# Table of Poisson's ratio and transverse speed of sound for crystals of space group P4_2/mnm

For 8 crystals of space group P4_2/mnm, the Poisson's ratio and transverse speed of sound were calculated with SevenNet-l3i5. The program used was SevenNet. The table below shows the results. The mean atomic mass follows from the chemical formula alone, so it is not a calculated result.

| crystal | Poisson's ratio | transverse speed of sound (km/s) | mean atomic mass (u) |
|---|---|---|---|
| Ta2ZnO6 | 0.3175 | 3.1 | 58.1 |
| CoF2 | 0.3748 | 2.4 | 32.3 |
| NiF2 | 0.3475 | 2.9 | 32.2 |
| LuCo4P2 | 0.3381 | 2.8 | 67.5 |
| MnF2 | 0.3551 | 2.6 | 31.0 |
| LuPd4P2 | 0.4141 | 1.6 | 94.7 |
| CuBi2O6 | 0.3844 | 2.0 | 64.2 |
| MgSb2O6 | 0.2589 | 4.0 | 40.4 |

The Poisson's ratio is highest for LuPd4P2, at 0.4141, and lowest for MgSb2O6, at 0.2589. The table shows a tendency for the transverse speed of sound to decrease as the Poisson's ratio increases. Some crystals do not fit this tendency. Compare NiF2 and LuCo4P2. NiF2 has the higher Poisson's ratio, 0.3475 against 0.3381. Its transverse speed of sound, however, is higher: 2.9 km/s against 2.8 km/s. The 3 crystals that contain oxygen have a mean Poisson's ratio of 0.3203. The mean for the other crystals is 0.3659.